The shear modulus and minimum optical phonon frequency given below for 11 crystals of four elements come from calculations with PBEsol in the unnamed plane-wave code.

\begin{tabular}{lrrr}
\hline
crystal & structure & shear modulus (GPa) & min. optical phonon at Γ (cm⁻¹) \\
\hline
TiNbAlMo & F-43m & 50.2 & 168 \\
Ti2NbCN2 & P3m1 & 197.1 & 160 \\
TiTaAlW & F-43m & 58.3 & 136 \\
SiGe3Sn2N8 & Cm & 133.1 & 125 \\
HfTiWSi6 & P2 & 137.4 & 102 \\
Ti3Ta3SiGe2 & P-62m & 92.9 & 92 \\
Li2In2SeS3 & C2 & 15.5 & 74 \\
Mg2Zn3CdO6 & Cm & 36.4 & 60 \\
Zn3HgSeS3 & P3m1 & 26.6 & 29 \\
In2CuBiSe2 & I-4m2 & 14.7 & 18 \\
Hg6TeSeS4 & P3m1 & 13.9 & 13 \\
\hline
\end{tabular}

The minimum optical phonon frequency is highest for TiNbAlMo (168 cm⁻¹) and lowest for Hg6TeSeS4 (13 cm⁻¹). On the whole, crystals with a higher minimum optical phonon frequency also tend to have a higher shear modulus, although the trend is not without exceptions. A counterexample is TiNbAlMo, whose minimum optical phonon frequency (168 cm⁻¹) is higher than that of HfTiWSi6 (102 cm⁻¹) but whose shear modulus (50.2 GPa) is lower than the value for HfTiWSi6 (137.4 GPa). Taken as a group, the 4 crystals that contain selenium average 34 cm⁻¹ in minimum optical phonon frequency, against 120 cm⁻¹ for all other entries.